The table below lists the shear modulus, bulk modulus and mean nearest-neighbour distance of 7 crystals of space group Cm, all calculated with PET-MAD-S 1.6+D3(BJ) in UPET.

| crystal | shear modulus (GPa) | bulk modulus (GPa) | mean nearest-neighbour distance (Å) |
|---|---|---|---|
| YSc5InN7 | 142.31 | 185.94 | 2.2282 |
| Al6Sb3As2P | 32.50 | 61.28 | 2.4757 |
| BiSbSe3 | 20.27 | 35.84 | 2.8382 |
| ScBi2SbTe6 | 18.37 | 30.29 | 2.9695 |
| In6Te2SeS3 | 14.76 | 28.56 | 2.6236 |
| BiSb3Te4Se2 | 17.30 | 28.19 | 2.9638 |
| I3ClF12 | 7.63 | 20.48 | 1.9300 |

In these crystals, the bulk modulus does not follow the mean nearest-neighbour distance in any clear way. The largest mean nearest-neighbour distance belongs to ScBi2SbTe6 (2.9695 Å) and the smallest to I3ClF12 (1.9300 Å).